# Films with (001) faces that contain germanium: mean nearest-neighbour distance and work function

This table covers 9 films with (001) faces that contain germanium. For each, it gives the mean nearest-neighbour distance and work function, calculated with PBEsol in the unnamed code.

\begin{tabular}{lrrrr}
\hline
crystal & crystal structure & film & mean nearest-neighbour distance (Å) & work function (eV) \\
\hline
CoNi2IrSi2Ge2(001) & – & 9 Å, Ir at the surface & 2.3277 & 4.61 \\
PdPtSiGe(001) & P2\_1/m & 6.1 Å & 2.4179 & 4.48 \\
Pt4SiGe2Sn(001) & – & 11 Å, Sn at the surface & 2.4640 & 4.37 \\
Ti2VSi2Ge(001) & – & 9 Å, V at the surface & 2.4975 & 4.43 \\
AlNi3Ge2(001) & – & 9 Å, Al at the surface & 2.3188 & 4.08 \\
Pa3Ge2C4(001) & – & 9 Å, Ge at the surface & 1.9849 & 4.86 \\
Th3Zr2Ge10(001) & – & 10 Å, Zr at the surface & 2.6953 & 4.18 \\
Ta2NbV2Si2Ge2(001) & – & 13 Å, V at the surface & 2.5868 & 5.08 \\
W2MoSiGe5(001) & C2 & 20.2 Å & 2.5509 & 4.46 \\
\hline
\end{tabular}

Here, knowing the work function says little about the mean nearest-neighbour distance. For work function, Ta2NbV2Si2Ge2(001) stands at the top with 5.08 eV. AlNi3Ge2(001) stands at the bottom with 4.08 eV.